# Elastic constant C12 and maximum atomic spin moment calculated for crystals of two elements

Below are the calculated elastic constant C12 and maximum atomic spin moment of 6 crystals of two elements. All values come from r2SCAN calculations in GPAW.

| crystal | structure | C12 (GPa) | max. spin moment of an atom (μB) |
|---|---|---|---|
| MnAg3 | Cu3Au type | 91.42 | 4.251 |
| Mn3Pb | Cu3Au type | 49.31 | 3.829 |
| MnIn2 | P4/mmm | 2.69 | 3.513 |
| MnGa2 | P4/mmm | -5.03 | 2.412 |
| MnAl2 | P4/mmm | -9.55 | 2.174 |
| VRu | CsCl type | 224.03 | 0.956 |

No clear link between the elastic constant C12 and the maximum atomic spin moment is apparent in these data. Of the crystals listed, VRu has the highest elastic constant C12 (224.03 GPa) and MnAl2 the lowest (-9.55 GPa).